Calculated change in volume per atom, density of states near the Fermi level and distance to the site's neighbours of point defects in crystals that contain silver

The table reports change in volume per atom, density of states near the Fermi level and distance to the site's neighbours for 10 point defects in crystals that contain silver. These values were not measured but calculated, with r2SCAN in VASP 6.6.1.

| crystal | crystal structure | defect | change in volume (%) | DOS within 0.4 eV of the Fermi level (states/eV per atom) | mean distance to neighbours (Å) |
|---|---|---|---|---|---|
| Al5Ag2 | R-3m | 20% Cd | 5.3 | 0.32 | 2.97 |
| AlAg | P3m1 | Au-doped, cell of 32 atoms | 0.0 | 0.31 | 2.91 |
| Ag2Pt3 | C2/m | 8.33% Cd | 0.4 | 0.77 | 2.85 |
| In2Ag | I4/mcm | 6.25% Cd | −0.3 | 0.35 | 3.36 |
| SrGaAg2 | R-3m | 12.5% Ca | −1.1 | 0.44 | 3.50 |
| Al5Ag | C2/m | Ga-doped, cell of 36 atoms | 0.1 | 0.33 | 2.85 |
| Ag12Sn3Sb | Pmm2 | 4.17% Mg | 0.3 | 0.24 | 3.00 |
| Hf2Ag | I4/mmm | 25% Sc | 0.6 | 0.61 | 3.08 |
| Al3Ag | Cmmm | Pd-doped, cell of 32 atoms | −1.0 | 0.35 | 2.80 |
| InAgSe2 | R-3m | 25% Zn | −1.7 | 0.31 | 2.75 |

The density of states near the Fermi level is highest for Ag2Pt3 with 8.33% Cd (0.77 states/eV per atom) and lowest for Ag12Sn3Sb with 4.17% Mg (0.24 states/eV per atom). A clear correlation between density of states near the Fermi level and distance to the site's neighbours is not found in the present data.